**Elastic constant C44 and formation energy of crystals of space group P3m1**

Below, the elastic constant C44 and formation energy of 16 crystals of space group P3m1 are shown. These values were obtained from PET-MAD-S 1.6 calculations in UPET. The mean atomic mass was not calculated here. It is given by the chemical formula alone.

| crystal | C44 (GPa) | formation energy (eV/atom) | mean atomic mass (u) |
|---|---|---|---|
| AlGa5As2N4 | 56.4 | -0.34 | 48.46 |
| TaAlCN | 68.7 | -0.68 | 58.49 |
| TaAl2WN4 | 93.7 | -0.95 | 59.35 |
| Ru2Mo2P3C | 157.7 | -0.22 | 62.37 |
| AlCuAg | 32.8 | 0.01 | 66.13 |
| VW2CN2 | 162.3 | -0.53 | 76.44 |
| Al2CuPt | 54.4 | -0.28 | 78.15 |
| WMoSiB | 206.5 | -0.14 | 79.67 |
| Ge5SnTeSe5 | 31.3 | -0.17 | 83.69 |
| SiGeSn2 | 23.7 | 0.10 | 84.53 |
| Cd3Hg5S8 | 10.6 | -0.45 | 99.79 |
| ZnBe3Hg2Te6 | 21.2 | -0.33 | 104.93 |
| GaIn2Sb3 | 21.0 | -0.22 | 110.77 |
| GaAuTeSe | 1.0 | -0.23 | 118.32 |
| CuAgAuSn | 3.9 | 0.19 | 121.77 |
| Al2GaBi3 | 20.4 | -0.01 | 125.10 |

- The elastic constant C44 ranges from 1.0 GPa for GaAuTeSe to 206.5 GPa for WMoSiB.
- In most cases, a higher mean atomic mass goes with a lower elastic constant C44. Exceptions may occur.
- WMoSiB is an exception. Its mean atomic mass is higher than that of AlGa5As2N4 (79.67 u against 48.46 u). Yet its elastic constant C44, 206.5 GPa, is higher than that of AlGa5As2N4, 56.4 GPa.
- Nearly equal mean atomic mass does not mean equal elastic constant C44 here. Al2CuPt has 78.15 u and 54.4 GPa. WMoSiB has 79.67 u and 206.5 GPa.